**Table of distance to the site's neighbours and change in volume per atom for a set of point defects in crystals that contain titanium**

Here are 10 point defects in crystals that contain titanium with their distance to the site's neighbours and change in volume per atom. Every value was computed with PET-MAD-S 1.6, and the runs were done in UPET.

```
crystal     crystal structure                      defect  mean distance to neighbours (Å)  change in volume (%)
HfTiN2                  P-6m2  Sn-doped, cell of 36 atoms                             2.20                   1.9
TiMoN2                  P-3m1   O-doped, cell of 36 atoms                             2.21                   0.1
Ti3Ta5C4                 P3m1                    11.1% Zr                             2.27                   1.2
Ti3AlC                  Pm-3m   P-doped, cell of 35 atoms                             2.28                   3.7
Hf3TiC4                 Pm-3m   N-doped, cell of 32 atoms                             2.30                  -0.4
ZrTiPd2Sn2              P-4m2                      25% Cu                             2.67                  -1.7
BaTiO3                   P4mm                    12.5% Sr                             2.80                  -1.0
TiSi                     Cmmm                      25% Zr                             2.81                   6.3
TiNbAl5Cu              P4/mmm  Hf-doped, cell of 32 atoms                             2.87                   1.1
LiTi2Ag                  P4mm                    12.5% Hf                             2.99                   1.6
```

There is no clear link between the distance to the site's neighbours and the change in volume per atom in these results. Take BaTiO3 with 12.5% Sr and TiSi with 25% Zr. Their distance to the site's neighbours is almost the same, 2.80 Å and 2.81 Å, but the change in volume per atom comes out clearly different, -1.0 % and 6.3 %.